The following table reports calculated volume per atom and maximum atomic spin moment for 10 crystals of space group Cmcm. The calculations were made with PBE, and VASP 6.6.1 was used throughout. The mean atomic mass given in the table is determined by the composition alone and does not derive from the calculations.

\begin{tabular}{lrrr}
\hline
crystal & mean atomic mass (u) & volume per atom (Å³) & max. spin moment of an atom (μB) \\
\hline
Y3Mn2Si3 & 58 & 19.27 & 2.8 \\
Zr2MnSi4 & 50 & 16.16 & 2.0 \\
Mn3Co2Si3 & 46 & 11.28 & 2.0 \\
Sc2VCo2Si3 & 43 & 14.73 & 1.4 \\
LuFe2GeC & 74 & 13.42 & 1.0 \\
YFe2SiC & 48 & 13.19 & 0.7 \\
LaGa6Co2Ru & 78 & 17.91 & 0.5 \\
Cr2NiB2 & 37 & 8.86 & 0.1 \\
LaIn4Ni & 109 & 23.48 & 0.0 \\
Ba2Ni4Ge5 & 79 & 18.92 & 0.0 \\
\hline
\end{tabular}

The values of volume per atom lie between 8.86 Å³, found for Cr2NiB2, and 23.48 Å³, found for LaIn4Ni. As a rule, the volume per atom and the mean atomic mass rise together in this table, although individual crystals may depart from this. An exception is found in Y3Mn2Si3 and LaGa6Co2Ru. The volume per atom of Y3Mn2Si3 is larger (19.27 Å³ against 17.91 Å³), but its mean atomic mass, at 58 u, is lower than that of LaGa6Co2Ru, at 78 u.